Formation energy, maximum atomic spin moment and volume per atom for a set of crystals of space group F-43m

This section reports the formation energy, maximum atomic spin moment and volume per atom of 10 crystals of space group F-43m. The values were computed at the PBE+U level using VASP 6.6.1. The mean atomic mass is determined by the formula and does not depend on the calculations.

| crystal | formation energy (eV/atom) | max. spin moment of an atom (μB) | volume per atom (Å³) | mean atomic mass (u) |
|---|---|---|---|---|
| MgMnFe4O8 | −1.977 | 4.5 | 11.29 | 30.8 |
| TiNi4SiO8 | −2.160 | 1.8 | 10.11 | 31.3 |
| ZnCr4CoO8 | −2.201 | 3.0 | 10.87 | 32.9 |
| Mn4FeCoO8 | −1.833 | 4.2 | 11.30 | 33.0 |
| ZnNi5O8 | −1.130 | 2.0 | 10.21 | 34.8 |
| CrNi4GeO8 | −1.611 | 1.8 | 10.29 | 34.8 |
| MnNi4GeO8 | −1.517 | 3.8 | 10.40 | 35.0 |
| MnCu4F7 | −1.758 | 4.6 | 15.79 | 36.8 |
| Cr6BiSbO12 | −1.877 | 3.3 | 12.31 | 41.7 |
| Tl4FeF7 | −2.173 | 4.4 | 25.00 | 83.9 |

A larger maximum atomic spin moment usually goes together with a larger volume per atom in this table. The tendency does not hold for MgMnFe4O8 and Cr6BiSbO12: MgMnFe4O8 has the larger maximum atomic spin moment, 4.5 μB against 3.3 μB, but a smaller volume per atom, 11.29 Å³ against 12.31 Å³. The 4 crystals that contain nickel have a mean maximum atomic spin moment of 2.4 μB. For the others, the mean is 4.0 μB.